**Calculated density and electronic permittivity for crystals that contain bromine**

The table below lists density and electronic permittivity for 17 crystals that contain bromine, all calculated with PBE+D3(BJ) in VASP 6.6.1.

```
crystal    structure  density (g/cm³)  electronic relative permittivity
BeBrF           Ima2             2.77                              2.37
BeBrCl          Pbam             2.81                              2.85
CsBr       CsCl type             4.42                              3.04
Mg2Br3Cl        P2/m             3.53                              3.28
Be2IBr3           Cm             3.74                              3.28
LiBr       rock salt             3.70                              3.52
CaCdBr4         P2/m             4.30                              3.69
MgHgBr4        P-4m2             4.68                              3.81
InBrO           Pmmn             5.37                              4.20
CdHgBr4        P-4m2             5.29                              4.29
BiSbBr6           C2             4.84                              5.04
HfBrN           Pmmn             7.19                              5.41
ZrHfBr2N2       Pmm2             5.98                              5.62
Au2BrCl        I-4m2             8.05                              5.63
Au2IBr        I4_1md             8.09                              5.70
BiSBr           Pnma             6.63                              8.69
SbSBr           Pnma             4.97                              8.80
```

SbSBr has the highest electronic permittivity here (8.80), and BeBrF the lowest (2.37). In general, a higher electronic permittivity comes with a higher density in this table. Not every crystal follows the trend. For SbSBr the electronic permittivity is 8.80, higher than the 5.41 of HfBrN, and still its density (4.97 g/cm³) is lower than that of HfBrN (7.19 g/cm³).